Change in volume per atom, gap between filled and empty levels and distance to the site's neighbours of carbon-doped crystals from calculation

We calculate the change in volume per atom, gap between filled and empty levels and distance to the site's neighbours of 6 carbon-doped crystals with rev-vdW-DF2, using VASP 6.6.1, and collect the results in the table below.

| crystal | crystal structure | defect | change in volume (%) | gap between filled and empty levels (eV) | mean distance to neighbours (Å) |
|---|---|---|---|---|---|
| WS2 | P6_3/mmc | C-doped, cell of 24 atoms | -0.482 | 0.181 | 2.035 |
| Al2PN | R3m | C-doped, cell of 28 atoms | -0.235 | 0.000 | 2.014 |
| BP | P-6m2 | C-doped, cell of 36 atoms | -2.748 | 0.000 | 1.572 |
| BAs | P6_3/mmc | C-doped, cell of 48 atoms | -0.604 | 0.000 | 1.558 |
| BN | Fmm2 | C-doped, cell of 24 atoms | 0.644 | 0.133 | 1.514 |
| AlBN2 | Cm | C-doped, cell of 36 atoms | 1.069 | 0.200 | 1.482 |

You can see a tendency for the change in volume per atom to be larger where the gap between filled and empty levels is larger. Compare C-doped WS2 and C-doped Al2PN: the gap between filled and empty levels is 0.181 eV for C-doped WS2 and 0.000 eV for C-doped Al2PN, while the change in volume per atom is -0.482 % and -0.235 %. So C-doped WS2 has the larger gap between filled and empty levels but a smaller change in volume per atom.